Density and lattice parameter a, crystals of space group Im-3m that contain palladium

The table lists density and lattice parameter a for 7 crystals of space group Im-3m that contain palladium, calculated with PBE in VASP.

```
crystal  density (g/cm³)  a (Å)
PdB4                4.69   4.73
PdC3                6.70   4.13
AlPd4               8.33   5.65
Pd4Pt              10.30   5.85
Pd4B                9.74   5.30
AuPd3              11.54   5.30
PdGe4               6.20   5.97
```

The largest lattice parameter a belongs to PdGe4 (5.97 Å), the smallest lattice parameter a to PdC3 (4.13 Å). Between lattice parameter a and density the table shows no evident link.

PBE tends to give slightly larger volumes than measured. Densities are then slightly too low.